Calculated values of elastic constant C12, Young's modulus, elastic constant C33 and lattice parameter a: crystals of space group I-4m2 that contain cobalt

Listed here are 14 crystals of space group I-4m2 that contain cobalt together with their elastic constant C12, Young's modulus, elastic constant C33 and lattice parameter a, as calculated in UPET at the PET-OMat-S level.

| crystal | C12 (GPa) | Young's modulus (GPa) | C33 (GPa) | a (Å) |
|---|---|---|---|---|
| CaCoNiGe2 | 35.7 | 100 | 134 | 4.0135 |
| LaCoNiGe2 | 63.7 | 126 | 138 | 4.1501 |
| Li2CoCuO4 | 86.5 | 182 | 155 | 4.0712 |
| YCoIrSi2 | 108.3 | 237 | 266 | 3.9755 |
| CoNi2Si3Ge3 | 111.0 | 98 | 179 | 3.9210 |
| HfCoNiSi2 | 124.2 | 212 | 276 | 3.6971 |
| TiCoNiSi2 | 138.0 | 177 | 296 | 3.6010 |
| NbAl2Co | 145.7 | 111 | 172 | 3.8567 |
| CoNiCu2 | 151.8 | 176 | 226 | 3.5666 |
| CoPdB2 | 176.8 | 200 | 257 | 3.0675 |
| CoPtB2 | 185.8 | 119 | 392 | 3.1577 |
| CoNiCuMo | 201.4 | 194 | 295 | 3.5894 |
| CoCuRhMo | 215.5 | 205 | 283 | 3.6804 |
| CoNiB2 | 217.0 | 310 | 504 | 2.9566 |

As a rule, though not always, a larger lattice parameter a comes with a lower elastic constant C12. Compare CoCuRhMo and CoNiCu2: the lattice parameter a is larger for CoCuRhMo (3.6804 Å as opposed to 3.5666 Å), yet the elastic constant C12 of CoCuRhMo is higher, at 215.5 GPa against 151.8 GPa.